The mean nearest-neighbour distance, formation energy and lattice parameter b shown for the following 6 crystals of space group P2_1/m that contain silicon were obtained by calculation, with PBEsol as the method and CP2K as the code. The mean atomic mass in the table follows from the chemical formula alone.

```
crystal   mean nearest-neighbour distance (Å)  mean atomic mass (u)  formation energy (eV/atom)  b (Å)
Pt2SiGe                                2.4505                 122.7                      -0.601   3.68
ZrTi3Si4                               2.5023                  43.4                      -0.871   3.67
PdPtSi2                                2.4355                  89.4                      -0.683   3.56
Pd2SiGe                                2.4600                  78.4                      -0.549   3.55
Ni2SiGe                                2.2992                  54.5                      -0.434   3.39
HfSi2N4                                1.7851                  41.5                      -1.313   3.06
```

- Crystals with a larger mean nearest-neighbour distance tend to have a larger lattice parameter b as well.
- One exception is ZrTi3Si4. Its mean nearest-neighbour distance of 2.5023 Å is larger than the 2.4505 Å of Pt2SiGe, but its lattice parameter b, 3.67 Å, is smaller than that of Pt2SiGe, 3.68 Å.
- Replacing one element by the next in its group raises the lattice parameter b every time in this series: Ni2SiGe 3.39 Å, Pd2SiGe 3.55 Å, Pt2SiGe 3.68 Å.